## Computed maximum atomic spin moment and gap between filled and empty levels across point defects in crystals that contain oxygen

Using the unnamed code with r2SCAN0, we obtained the maximum atomic spin moment and gap between filled and empty levels of 18 point defects in crystals that contain oxygen, listed below. All structures had been relaxed with PBE before these calculations.

| crystal | crystal structure | defect | max. spin moment of an atom (μB) | gap between filled and empty levels (eV) |
|---|---|---|---|---|
| Sc2P3H3O9 | P6_3/m | H vacancy, cell of 33 atoms | 0.11 | 4.605 |
| Sc2ZnGeO6 | R3 | 4.17% F | 0.16 | 2.454 |
| TiSiO4 | P2 | Sb-doped, cell of 36 atoms | 0.17 | 3.009 |
| AlGaIn2O6 | R3 | Hg-doped, cell of 40 atoms | 0.18 | 0.000 |
| Ti2N2O | Cmc2_1 | N interstitial, cell of 31 atoms | 0.19 | 2.654 |
| SiO2 | C2 | Al-doped, cell of 24 atoms | 0.21 | 1.154 |
| Al2GaInO6 | Cm | Hg-doped, cell of 30 atoms | 0.23 | 1.923 |
| CsNaH2O2 | Pm | Na vacancy, cell of 47 atoms | 0.29 | 1.024 |
| ScGaCu2O4 | P-3m1 | Ga vacancy, cell of 31 atoms | 0.31 | 0.000 |
| Ba2HfTiO6 | Amm2 | F-doped, cell of 40 atoms | 0.40 | 1.462 |
| KBrO3 | R3m | Br interstitial, cell of 46 atoms | 0.48 | 3.439 |
| Li2PdO2 | Immm | 10% N | 0.55 | 3.362 |
| Lu2TaNbO8 | P2 | Lu vacancy (site 1 of 2), cell of 23 atoms | 0.57 | 2.143 |
| ZrTiPb2O6 | P4mm | N-doped, cell of 40 atoms | 0.65 | 0.000 |
| Al2O3 | Pbcn | Al vacancy, cell of 39 atoms | 0.68 | 1.026 |
| LiCrO2 | C2/m | N-doped, cell of 32 atoms | 2.48 | 3.043 |
| CaCrO4 | I4_1/amd | Cr-on-Ca antisite, cell of 36 atoms | 2.85 | 2.105 |
| AlFe2BiO6 | R3 | Al vacancy, cell of 39 atoms | 4.04 | 1.581 |

A similar gap between filled and empty levels does not mean a similar maximum atomic spin moment: the Lu vacancy in Lu2TaNbO8 and the Cr-on-Ca antisite in CaCrO4 have 2.143 eV and 2.105 eV, but 0.57 μB and 2.85 μB. Across these crystals, the gap between filled and empty levels gives little guide to the maximum atomic spin moment.